Calculated values of lattice parameter a and minimum optical phonon frequency are given below for 9 crystals of space group P-42m that contain arsenic. All calculations were performed with PBEsol in VASP.

```json
[
  {"crystal": "Mg3Cd3As4", "a (Å)": 6.28, "min. optical phonon at Γ (cm⁻¹)": -51.18},
  {"crystal": "Li2AuAsSe4", "a (Å)": 5.75, "min. optical phonon at Γ (cm⁻¹)": 20.04},
  {"crystal": "Li2AuAsTe4", "a (Å)": 6.18, "min. optical phonon at Γ (cm⁻¹)": 22.48},
  {"crystal": "In4SbAs2P", "a (Å)": 6.15, "min. optical phonon at Γ (cm⁻¹)": 45.70},
  {"crystal": "Ga4SbAs2P", "a (Å)": 5.72, "min. optical phonon at Γ (cm⁻¹)": 66.01},
  {"crystal": "Al4SbAs2P", "a (Å)": 5.75, "min. optical phonon at Γ (cm⁻¹)": 79.63},
  {"crystal": "AlGaB2As4", "a (Å)": 5.15, "min. optical phonon at Γ (cm⁻¹)": 103.52},
  {"crystal": "AlGa2AsN4", "a (Å)": 4.60, "min. optical phonon at Γ (cm⁻¹)": 137.35},
  {"crystal": "B4AsPN2", "a (Å)": 4.14, "min. optical phonon at Γ (cm⁻¹)": 282.70}
]
```

The lattice parameter a ranges from 4.14 Å for B4AsPN2 to 6.28 Å for Mg3Cd3As4. Where the lattice parameter a is larger, the minimum optical phonon frequency is usually lower. An exception is seen for In4SbAs2P and Li2AuAsSe4: In4SbAs2P has the larger lattice parameter a of the two (6.15 Å against 5.75 Å), yet its minimum optical phonon frequency is higher (45.70 cm⁻¹ against 20.04 cm⁻¹). No monotonic trend in lattice parameter a is found down the group in the series Al4SbAs2P 5.75 Å, Ga4SbAs2P 5.72 Å, In4SbAs2P 6.15 Å, in which only one element is varied. The structure is not stable in this form wherever an imaginary phonon frequency is found. In the table, these frequencies are given as negative numbers. Calculations of this kind do not establish that every one of these crystals can be made. Some of them exist only on paper.